**Calculated band gaps of crystals that contain selenium**

Calculations with HSE06@PBE in GPAW were carried out for 14 crystals that contain selenium, and the resulting band gaps are collected below. The geometries were taken from an earlier relaxation with PBEsol. Mean atomic masses were determined from the formulae and are not outputs of the calculations.

| crystal | structure | mean atomic mass (u) | band gap (eV) |
|---|---|---|---|
| Mg3SeO6 | R-3 | 24.79 | 4.43 |
| Na5InSe2S2 | P2_1 | 45.18 | 2.65 |
| Mg4TeSe3 | P3m1 | 57.72 | 2.47 |
| Zn3Se2S | P3m1 | 64.36 | 2.49 |
| Rb5NaSe3 | P-62m | 76.36 | 1.92 |
| Mg6Zn2Te7Se | Imm2 | 78.05 | 1.14 |
| Mg2Cd6TeSe4S3 | Cm | 78.92 | 1.90 |
| ZrSe2 | I-42d | 83.06 | 2.40 |
| Zn3HgSe4 | Pm | 89.08 | 1.46 |
| MgCd3TeSe3 | P3m1 | 90.76 | 1.45 |
| KHgSe | C2/m | 106.22 | 1.26 |
| Cd4Te3Se | Pm | 113.93 | 1.22 |
| Pb4SeS3 | Cmmm | 125.49 | 0.56 |
| Pb2TeSe | R-3m | 155.24 | 0.77 |

Of the crystals listed, Mg3SeO6 has the largest band gap, at 4.43 eV, and Pb4SeS3 the smallest, at 0.56 eV. Crystals with a larger band gap tend to have a lower mean atomic mass, though not without exceptions. One departure from this is found for Zn3HgSe4 compared with Mg6Zn2Te7Se. The band gap is larger for Zn3HgSe4 (1.46 eV against 1.14 eV), but the mean atomic mass is higher (89.08 u against 78.05 u).